The table gives elastic constant C33 and effective hole mass for 11 crystals of space group R3m, calculated with rev-vdW-DF2 in CP2K. Mean atomic masses come from the formulas, not from the calculations.

| crystal | C33 (GPa) | mean atomic mass (u) | hole mass (mₑ) |
|---|---|---|---|
| ZnSnS2 | 28.3 | 62.1 | 0.5 |
| Al2TeSe | 35.5 | 65.1 | 0.3 |
| Ge4Se3S | 41.1 | 69.9 | 0.1 |
| Ge4SeS3 | 41.4 | 58.2 | 0.2 |
| GeSnS2 | 43.0 | 63.9 | 0.4 |
| GeSb2Se4 | 43.9 | 90.3 | 0.2 |
| ScGeBiTe4 | 54.2 | 119.6 | 0.2 |
| ScSbTeSe2 | 58.4 | 90.5 | 0.2 |
| LiCSN | 66.8 | 16.3 | 1.3 |
| ZnPb3Se3S | 70.2 | 119.5 | 0.5 |
| Al5As3P2 | 148.5 | 42.2 | 0.3 |

In these data, effective hole mass does not follow elastic constant C33 in any clear way. At the ends of the elastic constant C33 range stand ZnSnS2, with 28.3 GPa, and Al5As3P2, with 148.5 GPa.